# Volume per atom and density of crystals of space group P-1

Volume per atom and density were calculated for 8 crystals of space group P-1 with LDA in the unnamed code and are collected below. As is usual for LDA, volumes are slightly underestimated and densities correspondingly slightly overestimated.

```
crystal      volume per atom (Å³)  density (g/cm³)
N                           19.32              1.2
C                            8.70              2.3
SiO2                        13.49              2.5
Mg3Si4H2O12                 10.36              2.9
Ti                          15.85              5.0
AlCu                        13.18              5.7
Ge                          18.16              6.6
Re                          14.33             21.6
```

Checked volume per atom against density: no clear connection in these data. For reference, density in g/cm³ equals 1.6605 times the mean atomic mass in u, divided by the volume per atom in Å³.